Crystals that contain phosphorus: minimum optical phonon frequency, lattice thermal conductivity at 300 K and Debye temperature

For 9 crystals that contain phosphorus, the table lists minimum optical phonon frequency, lattice thermal conductivity at 300 K and Debye temperature as calculated at the PET-OMat-S level in UPET 0.3.1.

```
crystal	structure	min. optical phonon at Γ (cm⁻¹)	lattice thermal conductivity at 300 K (W/(m K))	elastic Debye temperature (K)
B3PN2	I-4m2	315.8	152.01	1316.56
Al3P2N	Imm2	147.5	39.35	605.53
Al5InP6	P3m1	47.9	33.41	466.05
Al2GaP2N	Cm	125.2	29.27	542.62
Al4SbAs2P	R3m	47.2	26.77	366.50
Al2In3P5	R3m	42.1	26.70	351.29
Ga5SbAs3P	R3m	38.9	14.58	310.73
Ba2PI	R-3m	48.6	1.27	165.20
CsCd4P3	P4/mmm	29.9	0.84	184.54
```

On the whole, the lattice thermal conductivity at 300 K rises with the minimum optical phonon frequency, though not for every pair. The tendency does not hold for Ba2PI and Al4SbAs2P. Although Ba2PI has the higher minimum optical phonon frequency, 48.6 cm⁻¹ compared with 47.2 cm⁻¹, its lattice thermal conductivity at 300 K of 1.27 W/(m K) is lower than the 26.77 W/(m K) of Al4SbAs2P. B3PN2 has the highest minimum optical phonon frequency in the table, at 315.8 cm⁻¹, and CsCd4P3 the lowest, at 29.9 cm⁻¹.